Table of Poisson's ratio, formation energy and shear modulus for crystals of two elements

This table gives the Poisson's ratio, formation energy and shear modulus of 15 crystals of two elements as calculated with rev-vdW-DF2 in VASP 6.6.1.

```
crystal             Poisson's ratio  formation energy (eV/atom)  shear modulus (GPa)
NiPd3 (Cu3Au type)             0.35                        0.03                61.04
WSe2 (P6_3/mmc)                0.20                       -0.55                37.75
PtSe2 (CdI2 type)              0.24                       -0.38                37.16
TaS2 (CdI2 type)               0.20                       -1.18                36.53
TaSe2 (CdI2 type)              0.21                       -0.79                30.89
SbP5 (Cm)                      0.20                        0.07                24.16
SnSe (Cmcm)                    0.27                       -0.47                19.17
SnSe2 (CdI2 type)              0.26                       -0.34                18.15
NiCl2 (CdI2 type)              0.27                       -0.76                16.96
GaTe (R3m)                     0.23                       -0.32                15.84
TiTe2 (P6_3/mmc)               0.32                       -0.60                13.76
CoI2 (CdI2 type)               0.30                       -0.33                13.43
CdSe (P6_3/mmc)                0.39                       -0.46                12.56
TlI (Cmcm)                     0.30                       -0.86                 7.39
TlI (rock salt)                0.32                       -0.86                 6.72
```

Of all crystals in the table, SbP5 has the highest formation energy, at 0.07 eV/atom, and TaS2 the lowest, at -1.18 eV/atom. Sorting by shear modulus does not put the formation energy values into any recognisable order. Although PtSe2 (37.16 GPa) and TaS2 (36.53 GPa) hardly differ in shear modulus, the formation energy is -0.38 eV/atom for the first and -1.18 eV/atom for the second.